## Net spin moment per atom and density of crystals of space group R3m

VASP calculations with rev-vdW-DF2 give the net spin moment per atom and density listed here for 6 crystals of space group R3m.

```
crystal      net moment per atom (μB)  density (g/cm³)
Cr2PCl                          2.000            3.691
CrPI                            0.667            5.212
Cr2TeSe2                        1.200            6.083
MnBi2Te2Se2                     0.714            7.318
Mn2BiBr                         0.070            7.365
FeAuSO                          0.504            8.476
```

Crystals with a higher density mostly have a smaller net spin moment per atom. Cr2TeSe2 does not fit this trend. Its density is higher than that of CrPI (6.083 g/cm³ against 5.212 g/cm³), yet its net spin moment per atom is larger (1.200 μB against 0.667 μB).